The formation energy and band gap shown here for 13 crystals of space group C2 that contain carbon come from r2SCAN calculations run in VASP 6.6.1.

| crystal | formation energy (eV/atom) | band gap (eV) |
|---|---|---|
| Li4TiCO6 | -2.379 | 4.7 |
| Li4HfCO6 | -2.416 | 5.0 |
| GeC3O8 | -1.126 | 5.0 |
| Ta2Nb4CN2 | -0.935 | 0.0 |
| Li4ZrCO6 | -2.388 | 5.0 |
| SiC | 0.458 | 0.0 |
| SnC3O8 | -1.101 | 3.6 |
| Li4GeCO6 | -2.031 | 5.0 |
| HfTi4RuC2N4 | -1.319 | 0.0 |
| Si11C | 0.075 | 0.5 |
| NiPd5C2 | 0.145 | 0.0 |
| Si3C | 0.431 | 0.0 |
| Ti3MoSi2C6 | -0.075 | 0.0 |

The formation energy ranges from -2.416 eV/atom for Li4HfCO6 up to 0.458 eV/atom for SiC. In most cases, the crystals with a larger band gap show a lower formation energy. Compare Si11C with HfTi4RuC2N4. Although the band gap of Si11C is larger (0.5 eV against 0.0 eV), its formation energy is higher, at 0.075 eV/atom against -1.319 eV/atom. The same happens with GeC3O8 and Li4TiCO6: GeC3O8 has the larger band gap, 5.0 eV versus 4.7 eV, while its formation energy is higher, -1.126 eV/atom versus -2.379 eV/atom. Some of these crystals exist only on paper, and calculations of this kind can't say whether all of them can be made.